## Aluminium vacancies and their calculated outward shift of the neighbours and defect formation energy

For 8 aluminium vacancies, the outward shift of the neighbours and defect formation energy given below were obtained from MACE-MPA-0 calculations performed in MACE.

| crystal | crystal structure | defect | mean outward shift of neighbours (Å) | defect formation energy (eV) |
|---|---|---|---|---|
| AlIn2N3 | Cmc2_1 | Al vacancy, cell of 23 atoms | 0.234 | 8.2 |
| AlNi | CsCl type | Al vacancy, cell of 31 atoms | 0.007 | 1.1 |
| Y2AlSi2 | Immm | Al vacancy, cell of 34 atoms | -0.053 | 1.7 |
| AlInS3 | R-3 | Al vacancy, cell of 29 atoms | -0.066 | 4.1 |
| Th2AlH4 | I4/mcm | Al vacancy, cell of 41 atoms | -0.096 | 1.4 |
| Al6InP7 | R3m | Al vacancy (site 3 of 6), cell of 41 atoms | -0.132 | 4.0 |
| Al3As2P | Imm2 | Al vacancy (next to 2 As and 2 P), cell of 29 atoms | -0.237 | 3.7 |
| Al2SbAs | R3m | Al vacancy (next to 1 As and 3 Sb), cell of 27 atoms | -0.330 | 1.7 |

Sorting the crystals by defect formation energy does not produce any clear ordering in outward shift of the neighbours. For the 3 crystals that contain indium, the outward shift of the neighbours averages 0.012 Å. The other crystals average -0.142 Å.